This table covers 9 crystals that contain nickel. Its columns hold the elastic constant C44 and Drude plasma energy, which we obtain from r2SCAN calculations in the unnamed code.

```
crystal            C44 (GPa)  Drude plasma energy (eV)
AlNi (CsCl type)         135                       7.3
AlNiCu2 (F-43m)          126                       8.0
Mg2Ni3N (R-3m)            36                       4.3
NiW3 (Cu3Au type)        157                       6.8
NiSi2 (fluorite)          89                       5.4
NiS (NiAs type)            6                       4.5
NiW (P4/mmm)             165                       6.4
NiAgRu2 (P4/mmm)         119                       6.4
HfNiRuSi2 (I-4m2)         97                       4.7
```

Of all entries, AlNiCu2 shows the highest Drude plasma energy (8.0 eV), while Mg2Ni3N shows the lowest Drude plasma energy (4.3 eV). On the whole, the crystals with the higher Drude plasma energy also have the higher elastic constant C44. The tendency fails for AlNiCu2 against NiW: the Drude plasma energy of AlNiCu2 is higher (8.0 eV versus 6.4 eV), and still its elastic constant C44 is lower (126 GPa versus 165 GPa).